For 7 crystals that contain aluminium, the maximum atomic spin moment, degree of spin polarisation near the Fermi level and density of states near the Fermi level were calculated with PBE in GPAW and are given in the table. Before these calculations, the structures were relaxed with PBEsol.

\begin{tabular}{lrrrr}
\hline
crystal & structure & max. spin moment of an atom (μB) & degree of spin polarisation (\%) & DOS within 0.2 eV of the Fermi level (states/eV per atom) \\
\hline
AlNi3 & P-6m2 & 0.4 & 36 & 1.25 \\
AlCo2 & cubic Laves & 1.2 & 54 & 1.24 \\
AlFe3Ge & Pm-3m & 2.0 & 64 & 1.09 \\
TiNbAl3Co & Amm2 & 0.7 & 13 & 0.73 \\
AlCoCu4Ag2 & Pmm2 & 1.5 & 59 & 0.70 \\
AlCo3Cu4 & P3m1 & 1.7 & 43 & 0.57 \\
MnAlFePt & F-43m & 2.9 & 87 & 0.56 \\
\hline
\end{tabular}

The density of states near the Fermi level tends to fall as the maximum atomic spin moment rises across the table. An exception appears when AlFe3Ge is compared with AlCoCu4Ag2. With a maximum atomic spin moment of 2.0 μB against 1.5 μB, AlFe3Ge has the larger maximum atomic spin moment, while its density of states near the Fermi level (1.09 states/eV per atom) is higher than that of AlCoCu4Ag2 (0.70 states/eV per atom). The density of states near the Fermi level ranges from 0.56 states/eV per atom for MnAlFePt to 1.25 states/eV per atom for AlNi3. The calculations say nothing about whether each crystal can actually be made. Several of them are hypothetical.